Calculations with revTPSS in VASP 6.6.1 were carried out for 6 crystals that contain vanadium. The table gives the resulting minimum direct gaps. The mean atomic mass listed in the table is not a calculated result. It follows directly from the chemical formula.

| crystal | mean atomic mass (u) | minimum direct gap (eV) |
|---|---|---|
| VTl3Se4 (I-43m) | 122.50 | 1.6 |
| Li2TaVO6 (R-3) | 34.18 | 1.6 |
| VCu3S4 (P-43m) | 46.23 | 1.4 |
| VAg3O4 (C2/c) | 54.82 | 1.1 |
| VO2 (Pnma) | 27.65 | 0.6 |
| Li2NbVO6 (Fm-3m) | 25.37 | 0.6 |

Crystals with a larger minimum direct gap tend to have a higher mean atomic mass as well. Comparing Li2TaVO6 with VAg3O4 gives a counterexample. The minimum direct gap is larger for Li2TaVO6 (1.6 eV against 1.1 eV), while the mean atomic mass is lower (34.18 u against 54.82 u).